# Computed volume per atom, minimum optical phonon frequency, density and maximum zone-centre phonon frequency without LO shift for crystals of space group Cmmm

Calculations with PET-MAD-S 1.6, run in UPET 0.3.1, supply the volume per atom, minimum optical phonon frequency, density and maximum zone-centre phonon frequency without LO shift of the 18 crystals of space group Cmmm in the table.

| crystal | volume per atom (Å³) | min. optical phonon at Γ (cm⁻¹) | density (g/cm³) | max. phonon at Γ, no LO shift (cm⁻¹) |
|---|---|---|---|---|
| BiVO4 | 12.8 | −434 | 7.018 | 656.7 |
| MgBeC4 | 11.5 | −385 | 1.965 | 1964.0 |
| La3Si7 | 22.0 | −196 | 4.622 | 361.8 |
| Zr2HfPb3S9 | 25.2 | −117 | 5.580 | 474.9 |
| Nb2Al2CN3 | 9.9 | −50 | 6.140 | 762.5 |
| CsInI4 | 51.2 | 11 | 4.081 | 170.8 |
| ZrTaCo4Si4 | 12.9 | 77 | 7.966 | 550.7 |
| W4C3 | 11.1 | 96 | 16.460 | 755.6 |
| IrWO4 | 11.0 | 103 | 11.057 | 730.4 |
| TaWO4 | 11.4 | 118 | 10.431 | 737.4 |
| Hf2TiC3 | 11.8 | 127 | 10.331 | 656.4 |
| ThVB4 | 10.8 | 128 | 8.396 | 916.1 |
| RuWO4 | 10.9 | 128 | 8.869 | 718.1 |
| WMo | 15.9 | 129 | 14.620 | 217.3 |
| Nb2V2CN3 | 10.0 | 132 | 7.121 | 768.9 |
| TiAl5Ru6 | 13.5 | 137 | 8.117 | 361.2 |
| NbW | 16.9 | 146 | 13.578 | 197.4 |
| WMoSi4 | 13.3 | 196 | 8.163 | 437.7 |

The volume per atom and the maximum zone-centre phonon frequency without LO shift mostly move in opposite directions in this table. MgBeC4 and RuWO4 run against this trend: MgBeC4 has the larger volume per atom (11.5 Å³ against 10.9 Å³), yet its maximum zone-centre phonon frequency without LO shift is higher, 1964.0 cm⁻¹ against 718.1 cm⁻¹. A minus sign in the phonon frequencies of this table indicates an imaginary frequency, which means the structure is not stable in this form.